Films that contain magnesium: mean nearest-neighbour distance and surface energy

The table lists the mean nearest-neighbour distance and surface energy of 9 films that contain magnesium. All values were calculated with PET-OMat-S in UPET.

| crystal | crystal structure | film | mean nearest-neighbour distance (Å) | surface energy (J/m²) |
|---|---|---|---|---|
| Ca2LiMg(110) | Heusler | 8.4 Å | 3.35 | 0.433 |
| MgPb(11-20) | R-3m | 7.1 Å | 3.05 | 0.372 |
| MgCd(110) | Pmma | 8.2 Å | 3.00 | 0.496 |
| BaMg2Ge2(100) | I4/mmm | 6.9 Å | 2.81 | 0.772 |
| Mg4ZnPd(100) | C2/m | 5.0 Å | 2.77 | 0.642 |
| MgS(10-10) | P6_3mc | 10.4 Å | 2.38 | 0.840 |
| MgHfN2(110) | I-42d | 6.9 Å | 2.02 | 1.766 |
| Mg2SnO4(010) | Pbam | 9.8 Å | 1.99 | 0.907 |
| MgSiO3(001) | C2/c | 5.0 Å | 1.71 | 1.032 |

The surface energy is highest for MgHfN2(110) and lowest for MgPb(11-20). Where the mean nearest-neighbour distance is larger, the surface energy is usually lower. For Ca2LiMg(110) and MgPb(11-20) the order is not as expected. Ca2LiMg(110) has a larger mean nearest-neighbour distance (3.35 Å against 3.05 Å) and a higher surface energy (0.433 J/m² against 0.372 J/m²). The mean nearest-neighbour distance of MgHfN2(110) (2.02 Å) is close to that of Mg2SnO4(010) (1.99 Å). The surface energy, however, is 1.766 J/m² for MgHfN2(110) and 0.907 J/m² for Mg2SnO4(010).